The following density and transverse speed of sound values were obtained from VASP calculations with r2SCAN. The set comprised 6 crystals of space group Pmm2.

| crystal | density (g/cm³) | transverse speed of sound (km/s) |
|---|---|---|
| In2AsP | 5.1 | 2.5 |
| Hg4TeSe3 | 7.8 | 1.3 |
| In4Sb3P | 5.4 | 2.1 |
| YZrHf2 | 9.1 | 2.4 |
| Al4SbAs3 | 3.9 | 3.3 |
| In4SbP2N | 5.5 | 2.4 |

YZrHf2 came out with the highest density, 9.1 g/cm³. At the other end, Al4SbAs3 gave 3.9 g/cm³. In most cases, the crystals with the higher transverse speed of sound showed the lower density. Against the tendency, YZrHf2 shows a higher transverse speed of sound than In4Sb3P (2.4 km/s vs. 2.1 km/s), while its density is higher (9.1 g/cm³ vs. 5.4 g/cm³).